### Band gap, formation energy and volume per atom of crystals of space group P3m1

Listed here are 19 crystals of space group P3m1 together with their band gap, formation energy and volume per atom. The values come from rSCAN calculations run in GPAW.

```
crystal     band gap (eV)  formation energy (eV/atom)  volume per atom (Å³)
ScAl2GaN4             3.4                      -1.381                11.659
GaAlAs2               1.2                      -0.544                22.909
CdPbTe2               1.0                      -0.391                40.782
AlGaSbAs              0.0                      -0.336                26.066
AlBPN                 1.6                      -0.881                11.440
Al6SbAs2P3            0.7                      -0.599                22.623
MgZnO2                2.1                      -2.257                11.780
SiSnC2                1.4                       0.366                13.093
Al2GaInN4             1.7                      -0.913                11.925
Zn3Te2Se              1.1                      -0.635                26.433
AlBSbP                0.9                      -0.170                19.425
HgPbS2                1.0                      -0.341                30.503
Ni2SeS                0.0                      -0.306                16.980
CdPbS2                1.4                      -0.606                29.777
ZnBeS2                3.6                      -1.078                16.944
AlGa5As6              1.1                      -0.491                22.905
Zn2PI                 1.2                      -0.434                26.170
MgZn2S3               2.9                      -1.214                20.461
InBSbP                0.4                       0.048                21.697
```

Among these crystals, SiSnC2 has the highest formation energy (0.366 eV/atom) and MgZnO2 the lowest (-2.257 eV/atom). Crystals with a higher formation energy tend to have a smaller band gap. One exception is SiSnC2. Its formation energy of 0.366 eV/atom is higher than the -0.599 eV/atom of Al6SbAs2P3, but its band gap, 1.4 eV, is larger than that of Al6SbAs2P3, 0.7 eV. The mean formation energy is -1.124 eV/atom among the 5 crystals that contain zinc and -0.468 eV/atom among those that do not.